### Calculated density of states near the Fermi level, change in volume per atom and distance to the site's neighbours of vanadium-doped crystals

For 6 vanadium-doped crystals, the density of states near the Fermi level, change in volume per atom and distance to the site's neighbours were calculated with HISS using the unnamed plane-wave code, and the results are collected in the table below.

```
crystal  crystal structure                     defect  DOS within 0.4 eV of the Fermi level (states/eV per atom)  change in volume (%)  mean distance to neighbours (Å)
NbCr2          cubic Laves  V-doped, cell of 24 atoms                                                        0.5                  0.62                           2.4694
Pd                     fcc  V-doped, cell of 27 atoms                                                        1.0                 −0.71                           2.6919
Al                  I4/mmm  V-doped, cell of 36 atoms                                                        0.3                 −1.00                           2.7624
WB2               P6_3/mmc  V-doped, cell of 48 atoms                                                        0.2                 −0.65                           2.2827
TiCr2          cubic Laves  V-doped, cell of 24 atoms                                                        0.3                 −1.01                           2.8084
NbRu3           Cu3Au type  V-doped, cell of 32 atoms                                                        0.8                 −0.87                           2.6368
```

The distance to the site's neighbours ranges from 2.2827 Å for V-doped WB2 to 2.8084 Å for V-doped TiCr2. Crystals with a larger change in volume per atom tend to have a smaller distance to the site's neighbours, although the relation is not strict. The tendency does not hold for V-doped NbCr2 and V-doped WB2. The change in volume per atom is 0.62 % for V-doped NbCr2 and −0.65 % for V-doped WB2, but the distance to the site's neighbours of V-doped NbCr2, 2.4694 Å, is larger than the 2.2827 Å of V-doped WB2.